Results for crystals that contain bismuth: mean nearest-neighbour distance, effective hole mass, formation energy and effective electron mass

This memo covers 7 crystals that contain bismuth. For each one the table gives mean nearest-neighbour distance, effective hole mass, formation energy and effective electron mass, as calculated with vdW-DF-C09 in SIESTA.

```
crystal      structure  mean nearest-neighbour distance (Å)  hole mass (mₑ)  formation energy (eV/atom)  electron mass (mₑ)
ScAlBi2O6           R3                                 2.05           0.958                      -2.312               1.179
Na2NbBiO6           R3                                 2.06           6.258                      -2.027               0.736
Bi4SeS5             Pm                                 2.81           0.202                      -0.521               0.157
Bi4Se3S3          P2/m                                 2.84           0.167                      -0.477               0.135
BiSeS             C2/m                                 2.60           0.517                      -0.428               0.237
InBiTeSe2          R3m                                 2.90           0.296                      -0.381               0.193
GeBi2Te2Se2        R3m                                 2.94           1.044                      -0.248               0.138
```

Of all the crystals listed, GeBi2Te2Se2 has the highest formation energy (-0.248 eV/atom) and ScAlBi2O6 the lowest (-2.312 eV/atom). Sorting by formation energy mostly sorts by mean nearest-neighbour distance as well: crystals with a higher formation energy generally show a larger mean nearest-neighbour distance. BiSeS goes against this: its formation energy is higher than that of Bi4SeS5 (-0.428 eV/atom against -0.521 eV/atom), yet its mean nearest-neighbour distance is smaller (2.60 Å against 2.81 Å).